The table below lists the volume per atom and density of 14 crystals that contain arsenic, as calculated with SevenNet-l3i5 in SevenNet. The mean atomic mass in the table is not a result of the calculations but follows directly from the chemical formula.

```
crystal	structure	volume per atom (Å³)	mean atomic mass (u)	density (g/cm³)
Al4SbAsP2	R3m	23.5	46	3.2
Na3AsSe4	P-42_1c	26.2	57	3.6
AlGa3AsP3	R3m	21.4	50	3.9
AlGa3In4As2P6	Pm	24.4	64	4.4
Al4In2BiAs4P	P3m1	26.6	73	4.6
GaAl3As4	P2/m	18.9	56	4.9
RbKFe4As4	Cmmm	20.5	65	5.2
ZnSnAs2	R3m	26.3	83	5.3
In3SbAs2	Imm2	31.8	103	5.4
Cd3AsP	P-6m2	26.0	89	5.7
ZrAs	rock salt	20.6	83	6.7
B3BiAs2	P3m1	16.1	65	6.7
Mn3GaFe3As	P-4m2	12.3	60	8.1
TaWMo2As2P2	Pm	15.9	96	10.0
```

In general, a higher density goes together with a higher mean atomic mass in this set, although the relation is not strict. The tendency does not hold for Mn3GaFe3As and ZnSnAs2. With a density of 8.1 g/cm³, Mn3GaFe3As exceeds ZnSnAs2 (5.3 g/cm³) in this respect, but its mean atomic mass of 60 u is lower than that of ZnSnAs2, which is 83 u. ZnSnAs2 has heavier atoms than Mn3GaFe3As and is nevertheless less dense. The explanation lies in the space they occupy, with a volume per atom of 26.3 Å³ compared with 12.3 Å³. Of the crystals listed, 5 contain aluminium. Their density averages 4.2 g/cm³, while the remaining crystals average 6.3 g/cm³.